We calculate the density, bulk modulus and elastic constant C44 of 14 crystals of 5 elements with MACE-MPA-0, running MACE, and collect the results in this table.

\begin{tabular}{lrrr}
\hline
crystal & density (g/cm³) & bulk modulus (GPa) & C44 (GPa) \\
\hline
Lu4CoNiPt2Sb4 (R3m) & 10.82 & 108 & 53.9 \\
HfZnCdSnO6 (R3) & 7.66 & 171 & 72.5 \\
Ti2MnAl2FePd2 (P-4m2) & 7.10 & 134 & 82.0 \\
LiNbAgBiO6 (R3) & 6.63 & 96 & 51.8 \\
Ba4TaNbAl2O12 (I4/mmm) & 6.62 & 146 & 111.3 \\
ScAlGaBiO6 (R3) & 6.55 & 139 & 61.3 \\
Zn4Hg4TeSe3S4 (P3m1) & 6.20 & 50 & 14.8 \\
NaTaNbAgO6 (R3) & 6.02 & 77 & 16.6 \\
LiTiSnSbO6 (R3) & 5.29 & 89 & 39.7 \\
NaLiGeTeO6 (R3) & 4.34 & 51 & 11.5 \\
BaLi2MgAs2O8 (P-3) & 4.30 & 82 & 47.5 \\
Ti3Ag2P6TeO24 (R3) & 3.55 & 81 & 41.9 \\
Sc2AlGa3P5N (P31m) & 3.32 & 67 & 21.2 \\
NaLiNbSbS6 (R3) & 2.95 & 26 & 5.3 \\
\hline
\end{tabular}

The data show a tendency for the elastic constant C44 to follow the bulk modulus, so crystals with a higher bulk modulus mostly show a higher elastic constant C44. HfZnCdSnO6 and Ti2MnAl2FePd2 run against this tendency: HfZnCdSnO6 has the higher bulk modulus (171 GPa against 134 GPa), yet its elastic constant C44 is lower (72.5 GPa against 82.0 GPa).

The table's highest elastic constant C44 belongs to Ba4TaNbAl2O12 (111.3 GPa), its lowest to NaLiNbSbS6 (5.3 GPa). Averaged over the 3 crystals that contain sodium, the elastic constant C44 comes to 11.1 GPa. The other crystals give a mean of 54.4 GPa.

Calculations of this kind cannot tell whether every crystal here can be made. Some of them exist only on paper.